Below are the densities of states near the Fermi level of 17 crystals that contain niobium. We calculated them with LDA, using GPAW 26.7.0. Structural relaxation was done first, with PBE+D3(BJ), not with the method used for the values here. One column is different: the mean atomic mass is taken from the formula, not from the calculations.

| crystal | structure | DOS within 0.2 eV of the Fermi level (states/eV per atom) | mean atomic mass (u) |
|---|---|---|---|
| NbSnSe4 | P-3m1 | 0.382 | 88 |
| Ti2NbSe6 | C2/m | 0.459 | 74 |
| NbBiAs2Cl2 | P-6m2 | 0.559 | 87 |
| NbBi2SbCl2 | P3m1 | 0.571 | 117 |
| NbSbP2Cl2 | P3m1 | 0.560 | 58 |
| NbCoS4 | P-6m2 | 0.747 | 47 |
| ZrNbTeS3 | P3m1 | 0.757 | 68 |
| HfNbMoS6 | P3m1 | 0.404 | 62 |
| HfNbS4 | P2/m | 0.390 | 67 |
| NbSbAs2Cl2 | P3m1 | 0.702 | 73 |
| NbWS4 | P-6m2 | 0.425 | 67 |
| NbWS4 | Cm | 0.457 | 67 |
| NbMoSeS3 | Cm | 0.477 | 61 |
| TaNbSe2S2 | C2/m | 0.523 | 83 |
| NbMoI2N2 | P-6m2 | 0.702 | 78 |
| NbWSe4 | Cm | 0.503 | 99 |
| YNbAs2Cl2 | P-6m2 | 0.748 | 67 |

The highest density of states near the Fermi level belongs to ZrNbTeS3, with 0.757 states/eV per atom. The lowest density of states near the Fermi level belongs to NbSnSe4, with 0.382 states/eV per atom. There is no clear link between density of states near the Fermi level and mean atomic mass in this table. 3 crystals in the table contain arsenic. Their mean density of states near the Fermi level is 0.670 states/eV per atom. The rest average 0.525 states/eV per atom.